Below are 6 point defects in crystals that contain oxygen with their gap between filled and empty levels and maximum atomic spin moment, all computed with PBE+U using GPAW. The calculations use structures relaxed previously with PBEsol.

| crystal | crystal structure | defect | gap between filled and empty levels (eV) | max. spin moment of an atom (μB) |
|---|---|---|---|---|
| SrTiO3 | cubic perovskite | 25% V | 0.000 | 0.9 |
| InCuO2 | R-3m | Hg-doped, cell of 28 atoms | 0.000 | 0.2 |
| AlFeBi2O6 | R3 | Ge-doped, cell of 40 atoms | 0.000 | 4.1 |
| MgZn4Cd3O8 | P3m1 | 25% Ni | 0.236 | 1.8 |
| CaFeSi2O6 | C2/c | 8.33% N | 1.132 | 4.0 |
| Li4H8Br3ClO4 | Pm | 25% Ni | 1.545 | 1.0 |

The table shows no clear relation between gap between filled and empty levels and maximum atomic spin moment.